### Calculated substitution energy and maximum gap near the Fermi level of selenium-doped crystals

For this exercise we take 12 selenium-doped crystals and tabulate their substitution energy and maximum gap near the Fermi level, values that were calculated with r2SCAN using the unnamed plane-wave code.

| crystal | crystal structure | defect | substitution energy (eV) | max. gap near the Fermi level (eV) |
|---|---|---|---|---|
| PbTiO3 | P4mm | Se-doped, cell of 40 atoms | 8.507 | 2.441 |
| Ca2Ga2O5 | Ima2 | Se-doped, cell of 36 atoms | 5.176 | 2.539 |
| Na3InP2O8 | C2/m | Se-doped, cell of 42 atoms | 4.182 | 3.647 |
| GaB5As6 | Cm | Se-doped, cell of 36 atoms | 1.698 | 0.456 |
| HgTe | zinc blende | Se-doped, cell of 32 atoms | 1.514 | 0.294 |
| Cd2Si2As3P | C2 | Se-doped, cell of 32 atoms | 0.768 | 1.050 |
| MgZn2Cd2S5 | R3m | Se-doped, cell of 40 atoms | 0.476 | 2.067 |
| In2S3 | R-3c | Se-doped, cell of 40 atoms | 0.279 | 0.932 |
| CdHgS2 | Pna2_1 | Se-doped, cell of 32 atoms | 0.073 | 0.679 |
| Hg3S2Cl2 | I2_13 | Se-doped, cell of 28 atoms | -0.065 | 2.412 |
| Bi2TeO2 | I4/mmm | Se-doped, cell of 25 atoms | -0.370 | 0.306 |
| MgTe | R3m | Se-doped, cell of 42 atoms | -0.704 | 3.082 |

In this set of crystals, knowing the substitution energy tells us little about the maximum gap near the Fermi level. Of all the crystals in the table, Se-doped Na3InP2O8 has the largest maximum gap near the Fermi level, 3.647 eV, and Se-doped HgTe the smallest, 0.294 eV. In what follows the defects are neutral, and the energies assume that atoms are exchanged with the pure elements.